## Crystals of space group P-3m1 that contain fluorine: formation energy, volume per atom and net spin moment per atom

The table lists the formation energy, volume per atom and net spin moment per atom of 11 crystals of space group P-3m1 that contain fluorine, calculated with PBE+U in VASP 6.6.1.

```
crystal      formation energy (eV/atom)  volume per atom (Å³)  net moment per atom (μB)
NiAg2O2F                         −0.871                 12.15                     0.165
Li6TiMn2F18                      −3.067                 10.86                     0.222
CoCu2F6                          −1.922                 12.17                     0.556
Mn2CoF9                          −2.532                 14.62                     1.000
VFe2F9                           −2.859                 14.94                     0.000
Fe2CoF9                          −2.514                 14.49                     0.000
Ti2CrCu6F18                      −2.455                 13.21                     0.148
Cs2CrAgF6                        −2.726                 22.00                     0.300
Na2FeO2F                         −2.179                 11.40                     0.000
K6TiV2F18                        −3.260                 18.24                     0.074
Na2VO2F                          −2.534                 11.47                     0.000
```

For these crystals, knowing the volume per atom says little about the net spin moment per atom. Mn2CoF9 and Fe2CoF9 have nearly the same volume per atom (14.62 Å³ and 14.49 Å³) but clearly different net spin moments per atom (1.000 μB and 0.000 μB).